The table lists the formation energy and density of states near the Fermi level of 13 crystals that contain palladium, calculated with r2SCAN in the unnamed code.

| crystal | formation energy (eV/atom) | DOS within 0.2 eV of the Fermi level (states/eV per atom) |
|---|---|---|
| PdIrRu2Si2 (P-6m2) | -0.28 | 0.797 |
| InAu2Pd (I-4m2) | -0.30 | 0.371 |
| Au3Pd (Pmm2) | -0.06 | 0.311 |
| NiPd2Sn (Heusler) | -0.30 | 0.559 |
| ThPd (Pnma) | -0.78 | 0.823 |
| NiPd2Si6 (I4/mmm) | -0.21 | 0.293 |
| In6Pd (P4/mmm) | -0.16 | 0.424 |
| Sr2MgPd2 (C2/c) | -0.58 | 0.417 |
| LaInPd (P-62m) | -0.89 | 0.733 |
| GaAuPd2Sn (P3m1) | -0.32 | 0.387 |
| AlPd (P2_13) | -0.93 | 0.233 |
| AuPdSn4 (P4/mmm) | -0.19 | 0.354 |
| CoPd2W2Si4 (P3m1) | 0.17 | 0.581 |

No clear link between the formation energy and the density of states near the Fermi level is apparent in these data. The 3 crystals that contain silicon have a mean formation energy of -0.11 eV/atom. For the others, the mean is -0.45 eV/atom.